For 14 crystals of three elements, we calculated the minimum direct gap, density and mean nearest-neighbour distance with vdW-DF3-opt1, using Quantum ESPRESSO. The results are collected in the table below. The column with the mean atomic mass needs no calculation, since the formula fixes it.

| crystal | minimum direct gap (eV) | density (g/cm³) | mean nearest-neighbour distance (Å) | mean atomic mass (u) |
|---|---|---|---|---|
| H9C14I (Pnma) | 2.4 | 2.0 | 1.19 | 12.7 |
| Mg3ZnS4 (P-43m) | 2.9 | 2.6 | 2.38 | 33.3 |
| Ca2SiO4 (I4/mmm) | 5.1 | 3.9 | 1.94 | 24.6 |
| Cs2PtCl6 (Fm-3m) | 1.7 | 4.4 | 2.61 | 74.8 |
| KNbO3 (Amm2) | 2.7 | 4.6 | 2.08 | 36.0 |
| ZnCd3S4 (P-43m) | 1.1 | 4.7 | 2.41 | 66.4 |
| Zr2PtS6 (P-31m) | 1.2 | 4.9 | 2.46 | 63.3 |
| SrTiO3 (R-3c) | 2.0 | 5.1 | 2.09 | 36.7 |
| CdSn4S5 (I4) | 0.3 | 5.3 | 2.76 | 74.8 |
| SrZrO3 (R-3c) | 3.7 | 5.5 | 2.17 | 45.4 |
| Ge2TeSe (Pmn2_1) | 0.4 | 5.8 | 2.66 | 88.0 |
| AsTeI (P3m1) | 1.0 | 5.8 | 2.89 | 109.8 |
| SbTeI (P3m1) | 0.8 | 5.9 | 3.06 | 125.4 |
| Sn2TeSe (Pmn2_1) | 0.6 | 6.3 | 2.87 | 111.0 |

The mean atomic mass and the mean nearest-neighbour distance broadly follow each other in this table: where one is higher, the other is mostly larger. Compare SrTiO3 and Mg3ZnS4: SrTiO3 has a higher mean atomic mass, 36.7 u against 33.3 u, and still its mean nearest-neighbour distance of 2.09 Å is smaller than the 2.38 Å of Mg3ZnS4. The mean nearest-neighbour distance ranges from 1.19 Å for H9C14I to 3.06 Å for SbTeI.